# Calculated density and mean nearest-neighbour distance for crystals that contain cobalt

Calculations with PBEsol in VASP 6.6.1 gave the density and mean nearest-neighbour distance listed here. The table holds 12 crystals that contain cobalt.

| crystal | structure | density (g/cm³) | mean nearest-neighbour distance (Å) |
|---|---|---|---|
| Ta2CoCu | P4/mmm | 14.3 | 2.691 |
| MnCoPd2 | Pmmm | 10.3 | 2.628 |
| CoNi3Rh | Imm2 | 10.1 | 2.429 |
| CoPdSn2 | Pnnm | 9.2 | 2.608 |
| Co2Sn3 | P-4c2 | 9.0 | 2.524 |
| Fe5Co | Cmmm | 8.5 | 2.419 |
| Co3NiC2 | Pm | 8.1 | 1.869 |
| Al4Co15 | P4/mmm | 7.7 | 2.434 |
| Co8Si7Ge | R3 | 7.2 | 2.300 |
| ZrTiCo2Si4 | Pm | 5.8 | 2.398 |
| LiGaCo2O4 | C2/m | 5.7 | 1.934 |
| YCoS3 | cubic perovskite | 4.7 | 2.385 |

Ta2CoCu has the highest density, at 14.3 g/cm³. YCoS3 has the lowest, at 4.7 g/cm³. There is a tendency here. A larger mean nearest-neighbour distance mostly means a higher density. Compare ZrTiCo2Si4 with Co3NiC2. ZrTiCo2Si4 has the larger mean nearest-neighbour distance: 2.398 Å against 1.869 Å. Its density is lower, though: 5.8 g/cm³ against 8.1 g/cm³.